**Computed minimum direct gaps for crystals of three elements**

We calculate minimum direct gaps for 17 crystals of three elements with rev-vdW-DF2, running VASP, and list the results below. Before these calculations, another method, r2SCAN, relaxes the crystal structures. Unlike the other columns, the mean atomic mass is read off the formula rather than computed.

| crystal | minimum direct gap (eV) | mean atomic mass (u) |
|---|---|---|
| LiAlO2 (P4_12_12) | 4.84 | 16.5 |
| Si2GeO6 (C222) | 4.71 | 25.0 |
| BaZnF4 (Cmc2_1) | 4.64 | 46.5 |
| ZrHfO4 (Pc) | 4.25 | 55.6 |
| Zr3HfO8 (Pmmm) | 3.39 | 48.3 |
| ScGaO3 (P6_3/mmc) | 3.06 | 32.5 |
| GeSnO4 (P321) | 2.29 | 42.6 |
| ZrGeO4 (Pmn2_1) | 2.08 | 38.0 |
| W2TeO9 (P4/mmm) | 1.37 | 53.3 |
| CdGeO3 (R-3c) | 1.18 | 46.6 |
| MgZn3Te4 (Amm2) | 1.14 | 91.4 |
| AgGaS2 (I-42d) | 1.00 | 60.4 |
| ZnCu2O4 (I4_1/a) | 0.70 | 36.6 |
| MgGeAs2 (I-42d) | 0.68 | 61.7 |
| Zn5Te4Se (R3m) | 0.60 | 91.6 |
| Pb3TeSe2 (C2/c) | 0.49 | 151.2 |
| MgGeSb2 (I-42d) | 0.24 | 85.1 |

We see a general tendency for a larger minimum direct gap to go with a lower mean atomic mass. ZrHfO4 and ZnCu2O4 do not fit the tendency. With the larger minimum direct gap (4.25 eV against 0.70 eV), ZrHfO4 still has the higher mean atomic mass (55.6 u against 36.6 u). We split the table: 3 crystals contain magnesium and average 0.69 eV for the minimum direct gap, the remaining ones 2.47 eV.